Point defects in crystals that contain selenium, calculated change in volume per atom, maximum gap near the Fermi level and distance to the site's neighbours

Listed: 10 point defects in crystals that contain selenium, with their change in volume per atom, maximum gap near the Fermi level and distance to the site's neighbours from LDA calculations in SIESTA.

<table>
<tr><th>crystal</th><th>crystal structure</th><th>defect</th><th>change in volume (%)</th><th>max. gap near the Fermi level (eV)</th><th>mean distance to neighbours (Å)</th></tr>
<tr><td>W2SeS3</td><td>P3m1</td><td>8.33% P</td><td>-0.5</td><td>0.3</td><td>2.393</td></tr>
<tr><td>ZnCd3Se4</td><td>P-43m</td><td>Al-doped, cell of 32 atoms</td><td>1.3</td><td>0.7</td><td>2.428</td></tr>
<tr><td>Cd2SeS</td><td>P3m1</td><td>6.25% Ga</td><td>0.1</td><td>0.6</td><td>2.457</td></tr>
<tr><td>Zn4SeS3</td><td>Pm</td><td>8.33% Cl</td><td>2.1</td><td>1.9</td><td>2.482</td></tr>
<tr><td>ReSeS</td><td>P-1</td><td>8.33% Cl</td><td>0.1</td><td>1.0</td><td>2.523</td></tr>
<tr><td>NaInSe2</td><td>R-3m</td><td>25% Ti</td><td>-2.4</td><td>0.6</td><td>2.614</td></tr>
<tr><td>W2Te3Se</td><td>P3m1</td><td>I-doped, cell of 24 atoms</td><td>-0.2</td><td>0.4</td><td>2.768</td></tr>
<tr><td>GeSb2Se4</td><td>R3m</td><td>S-doped, cell of 28 atoms</td><td>-0.7</td><td>0.2</td><td>2.913</td></tr>
<tr><td>MgPbSeS</td><td>R3m</td><td>25% Cl</td><td>-1.0</td><td>0.3</td><td>2.915</td></tr>
<tr><td>InSe</td><td>P6_3/mmc</td><td>25% Pb</td><td>-1.4</td><td>0.3</td><td>2.937</td></tr>
</table>

Crystals with a larger maximum gap near the Fermi level mostly have a larger change in volume per atom as well. This does not hold for NaInSe2 with 25% Ti and W2SeS3 with 8.33% P. The maximum gap near the Fermi level of NaInSe2 with 25% Ti, 0.6 eV, exceeds the 0.3 eV of W2SeS3 with 8.33% P, but the change in volume per atom of NaInSe2 with 25% Ti is smaller: -2.4 % against -0.5 %. The largest maximum gap near the Fermi level belongs to Zn4SeS3 with 8.33% Cl, at 1.9 eV. The smallest belongs to S-doped GeSb2Se4, at 0.2 eV.